**Computed surface energy and band gap of films that contain cadmium**

The surface energy and band gap in the following table were computed in Quantum ESPRESSO 7.5 with PBE, for 12 films that contain cadmium.

```
crystal,crystal structure,film,surface energy (J/m²),band gap (eV)
CdO(110),rock salt,5.1 Å,1.21,0.000
Sc3Cd(0001),P6_3/mmc,7.8 Å,1.18,0.000
YCd2(11-20),P6/mmm,5.0 Å,0.88,0.000
MgCd(110),Pmma,4.1 Å,0.66,0.000
CdAg2Sn(010),P2_1/m,9.6 Å,0.45,0.000
CdS(110),zinc blende,10.5 Å,0.35,1.528
CdAs(001),Pbca,12.2 Å,0.35,0.362
Cd5HgS6(010),Cm,18.9 Å,0.34,1.043
Cd4HgS5(100),I-4m2,6.3 Å,0.34,1.412
CdSb4(001),P2_1/c,18.1 Å,0.25,0.000
Cd5Te2S3(100),I-4m2,8.8 Å,0.25,1.078
Cd5Se4S(11-20),R3m,4.3 Å,0.23,1.923
```

CdO(110) has the highest surface energy in the table, 1.21 J/m², and Cd5Se4S(11-20) the lowest, 0.23 J/m². There is a general tendency for the band gap to fall as the surface energy rises, though not in every case. Compare CdS(110) and CdSb4(001): the surface energy is higher for CdS(110) (0.35 J/m², against 0.25 J/m²), but the band gap is larger (1.528 eV, against 0.000 eV). Taking the 5 crystals that contain sulfur on their own, their surface energy averages 0.30 J/m², against 0.71 J/m² for the rest.